Here you will find 6 sheets that contain tellurium, each with its density of states near the Fermi level and work function as calculated in VASP at the optB88-vdW level. All calculations start from structures that had already been relaxed with PBE+D3(BJ).

```
crystal                    form  DOS within 0.2 eV of the Fermi level (states/eV per atom)  work function (eV)
Ge2P2Te                2 layers                                                       0.41                 5.3
ZrTe2                  4 layers                                                       0.33                 5.1
HfTeSe     parallel, Te over Se                                                       0.21                 5.1
WMoTe2S2           single layer                                                       0.35                 5.0
VPtTe2Se2              2 layers                                                       0.52                 4.8
WMoTe4                 2 layers                                                       0.23                 4.7
```

Sorting the crystals by density of states near the Fermi level does not bring any clear order into the work function. The density of states near the Fermi level ranges from 0.21 states/eV per atom for HfTeSe up to 0.52 states/eV per atom for VPtTe2Se2.